**Reading a table of crystals of space group Pna2_1 that contain oxygen: effective electron mass, band gap and lattice parameter b**

We begin with a table of 6 crystals of space group Pna2_1 that contain oxygen, giving the effective electron mass, band gap and lattice parameter b of each as calculated with PBE in the program VASP 6.6.1.

```
crystal  electron mass (mₑ)  band gap (eV)  b (Å)
CrInO3                 0.35           0.50  5.287
ScInO3                 0.37           2.51  5.476
LiGaO2                 0.40           3.19  6.437
RbAlO2                 0.39           3.74  7.957
Al2O3                  0.37           4.83  8.397
SiO2                   0.55           5.61  7.130
```

As a general tendency, where the lattice parameter b is larger, the band gap is larger too. This does not hold for every pair. Although the lattice parameter b of RbAlO2 (7.957 Å) is larger than that of SiO2 (7.130 Å), the band gap of RbAlO2 is smaller: 3.74 eV against 5.61 eV. Looking down the lattice parameter b column, the values run from 5.287 Å for CrInO3 up to 8.397 Å for Al2O3.